Calculated maximum shift of a host atom and maximum gap near the Fermi level of point defects in crystals that contain selenium

The following table gives maximum shift of a host atom and maximum gap near the Fermi level for 11 point defects in crystals that contain selenium. The values were obtained with PBEsol, as implemented in GPAW.

| crystal | crystal structure | defect | max. shift of a host atom (Å) | max. gap near the Fermi level (eV) |
|---|---|---|---|---|
| Bi2Sb2Te5Se | – | Bi vacancy (next to 2 Se and 4 Te), sheet, cell of 19 atoms | 1.8 | 0.21 |
| Sn3Se4S2 | – | Sn vacancy (next to 1 S and 5 Se), sheet, cell of 26 atoms | 2.3 | 0.57 |
| Ge2SeS | – | Ge-on-Se antisite, sheet, cell of 32 atoms | 0.2 | 0.61 |
| ZnCdSe2 | P-4m2 | Zn-on-Cd antisite, cell of 32 atoms | 0.1 | 0.75 |
| WSeS | – | W vacancy, sheet, cell of 35 atoms | 0.1 | 0.82 |
| W3SeS5 | – | W vacancy (next to 5 S and 1 Se), sheet, cell of 26 atoms | 0.4 | 0.90 |
| Cd2SeS | P3m1 | Se vacancy, cell of 35 atoms | 0.7 | 1.27 |
| NaInSe2 | R-3m | Na-on-In antisite, cell of 28 atoms | 0.2 | 1.27 |
| Zn2SeS | R3m | S-on-Se antisite, cell of 28 atoms | 0.1 | 1.49 |
| Zn6SeS5 | P3m1 | Zn vacancy (site 1 of 6), cell of 35 atoms | 0.1 | 1.71 |
| In2SeS | – | S-on-Se antisite, sheet, cell of 36 atoms | 0.0 | 1.76 |

The maximum gap near the Fermi level ranges from 0.21 eV for the Bi vacancy in Bi2Sb2Te5Se to 1.76 eV for the S-on-Se antisite in In2SeS. The maximum gap near the Fermi level and the maximum shift of a host atom tend to run in opposite directions: a larger maximum gap near the Fermi level usually comes with a smaller maximum shift of a host atom. The tendency fails for the Se vacancy in Cd2SeS and the Zn-on-Cd antisite in ZnCdSe2. Although the Se vacancy in Cd2SeS has the larger maximum gap near the Fermi level, 1.27 eV against 0.75 eV, its maximum shift of a host atom of 0.7 Å is larger than the 0.1 Å of the Zn-on-Cd antisite in ZnCdSe2.